In the table, calculated values of the formation energy, Young's modulus and density are given for 15 crystals that contain barium. The calculations were performed with UPET at the PET-MAD-S 1.6+D3(BJ) level.

```
crystal       structure  formation energy (eV/atom)  Young's modulus (GPa)  density (g/cm³)
BaSr3F8            R-3m                       -4.29                   84.9              4.5
Rb2BaZnF6        P4/mmm                       -3.13                   41.6              4.1
BaSrF4           P4/nmm                       -4.27                   81.7              4.7
BaCd2SeC           P3m1                       -0.22                   82.9              6.4
Ba2SnPbF8          P4mm                       -3.39                   52.1              6.1
Ba5Sr3Zn4S12         Pm                       -2.07                   73.9              4.4
Ba2Hf2N3F3        P-4m2                       -2.66                  186.2              7.9
BaCaNCl             R3m                       -1.77                   75.2              4.2
BaSr3F8           Pm-3m                       -4.29                   89.7              4.5
BaSrCa2N2Cl2        R3m                       -1.80                   89.4              3.9
Ba3SrF8           Pm-3m                       -4.26                   79.0              4.8
BaSrCa4F12         C2/m                       -4.26                   87.7              3.8
BaSr7Zn4S12          Pm                       -2.05                   79.8              4.1
BaSrF4           P4/mmm                       -4.27                   84.1              4.7
BaLiTeF          P4/nmm                       -2.66                   63.4              5.0
```

A pair with closely matching Young's moduli is formed by BaCd2SeC (82.9 GPa) and BaSrF4 (P4/mmm) (84.1 GPa). Their formation energies are nevertheless clearly apart, at -0.22 eV/atom and -4.27 eV/atom. From the values obtained, no clear connection between the Young's modulus and the formation energy is found. When the crystals are divided according to whether they contain fluorine, mean formation energies of -3.75 eV/atom (for the 10 that do) and -1.58 eV/atom (for the others) are found.